The table below lists the change in volume per atom, distance to the site's neighbours and maximum gap near the Fermi level of 7 tin-doped crystals, which I calculated with GFN1-xTB in tblite.

| crystal | crystal structure | defect | change in volume (%) | mean distance to neighbours (Å) | max. gap near the Fermi level (eV) |
|---|---|---|---|---|---|
| BP | wurtzite | Sn-doped, cell of 36 atoms | 1.664 | 2.17 | 2.206 |
| BAs | zinc blende | Sn-doped, cell of 54 atoms | 3.543 | 2.43 | 0.911 |
| C | Ia-3 | Sn-doped, cell of 32 atoms | 7.408 | 1.94 | 2.051 |
| Si3Ge4 | R3m | Sn-doped, cell of 42 atoms | 0.541 | 2.64 | 0.251 |
| BN | zinc blende | Sn-doped, cell of 54 atoms | 5.646 | 2.01 | 3.709 |
| SiGe | zinc blende | Sn-doped, cell of 32 atoms | 0.858 | 2.63 | 0.245 |
| B3AsP2 | Imm2 | Sn-doped, cell of 30 atoms | 1.304 | 2.18 | 1.533 |

As a rule, though with some exceptions, I find a smaller distance to the site's neighbours for crystals whose change in volume per atom is larger. For Sn-doped BAs and Sn-doped BP, the trend is reversed: Sn-doped BAs has the larger change in volume per atom of the two (3.543 % and 1.664 %), but the distance to the site's neighbours of Sn-doped BAs (2.43 Å) is larger than that of Sn-doped BP (2.17 Å). In this set, the change in volume per atom is largest for Sn-doped C and smallest for Sn-doped Si3Ge4.